The table below lists the minimum direct gap and effective hole mass of 6 crystals that contain selenium, calculated with LDA in VASP 6.6.1. Structural relaxation was carried out separately, using HSE06, before the properties were calculated. The mean atomic mass in the table is not a calculated result but follows directly from the chemical formula.

<table>
<tr><th>crystal</th><th>structure</th><th>minimum direct gap (eV)</th><th>mean atomic mass (u)</th><th>hole mass (mₑ)</th></tr>
<tr><td>Al2GeSe</td><td>I-42d</td><td>1.318</td><td>51</td><td>0.520</td></tr>
<tr><td>Sr5TeSe4</td><td>I4/m</td><td>2.257</td><td>88</td><td>0.387</td></tr>
<tr><td>Ag2SiSe3</td><td>Cmc2_1</td><td>0.654</td><td>80</td><td>0.652</td></tr>
<tr><td>Zn4BeTe2Se3</td><td>Imm2</td><td>0.993</td><td>76</td><td>0.219</td></tr>
<tr><td>SrAlGaSe4</td><td>P4/nbm</td><td>1.909</td><td>71</td><td>0.698</td></tr>
<tr><td>ZnAl4As4Se</td><td>R3m</td><td>1.379</td><td>55</td><td>0.272</td></tr>
</table>

In this table, the effective hole mass and the minimum direct gap show no clear relationship. In terms of minimum direct gap, the extremes are Sr5TeSe4 (2.257 eV) and Ag2SiSe3 (0.654 eV).